Calculated density, bulk modulus and shear modulus of crystals that contain indium

The table lists the density, bulk modulus and shear modulus of 21 crystals that contain indium, calculated with PET-MAD-S 1.6 in UPET. The mean atomic mass is taken from the formula rather than from the calculations.

| crystal | structure | density (g/cm³) | bulk modulus (GPa) | shear modulus (GPa) | mean atomic mass (u) |
|---|---|---|---|---|---|
| MgIn2As | Cm | 5.5 | 43.0 | 12.9 | 82.2 |
| Al2In2Bi3P | Pmm2 | 6.2 | 45.5 | 23.0 | 117.7 |
| GaIn2Sb2As | Cm | 5.6 | 48.1 | 25.6 | 103.0 |
| Al2In3Sb4P | R3m | 4.9 | 49.5 | 23.3 | 91.6 |
| In4Sb2AsP | P222 | 5.5 | 50.6 | 22.9 | 101.1 |
| In2AsP | P-4m2 | 5.2 | 60.2 | 26.9 | 83.9 |
| Al4In4SbAs3P4 | R3m | 4.3 | 63.8 | 32.0 | 64.9 |
| In2H2ClF3 | Fmmm | 3.8 | 66.0 | 29.2 | 40.5 |
| GaInSbN | R3m | 6.1 | 69.4 | 26.2 | 80.1 |
| Al3Ga2InAs3P3 | Cm | 4.0 | 69.8 | 40.2 | 54.4 |
| AlGa2In3P6 | Cm | 4.2 | 71.8 | 39.2 | 58.1 |
| In2Ag3Au3 | Pmm2 | 12.6 | 79.2 | 16.6 | 143.0 |
| InAuPd2 | P4/mmm | 13.0 | 124.5 | 45.8 | 131.2 |
| YAlIn2N4 | P3m1 | 5.6 | 138.8 | 46.7 | 50.2 |
| YScInN3 | Amm2 | 5.3 | 143.7 | 60.7 | 48.5 |
| GaIn2B3P3N3 | P31m | 4.9 | 144.9 | 74.4 | 38.9 |
| Y2ScInN4 | P2/m | 6.1 | 168.4 | 106.8 | 49.2 |
| Y2Sc3Al2InN8 | Pm | 5.3 | 188.4 | 116.4 | 37.1 |
| Sc3In2N5 | R-3m | 6.1 | 193.7 | 123.3 | 43.5 |
| ZrInN2 | P4/mmm | 7.8 | 207.4 | 114.9 | 58.5 |
| InB5N6 | P31m | 4.9 | 333.6 | 235.6 | 21.1 |

At 235.6 GPa, the shear modulus of InB5N6 is the highest in the table. The lowest is that of MgIn2As, at 12.9 GPa. Crystals with a higher bulk modulus mostly have a higher shear modulus as well. In2Ag3Au3 and In2AsP go against this tendency. The bulk modulus of In2Ag3Au3 is higher (79.2 GPa against 60.2 GPa), yet its shear modulus is lower: 16.6 GPa against 26.9 GPa. Averaged over the 9 crystals that contain nitrogen, the shear modulus is 100.6 GPa. For the rest it is 28.1 GPa.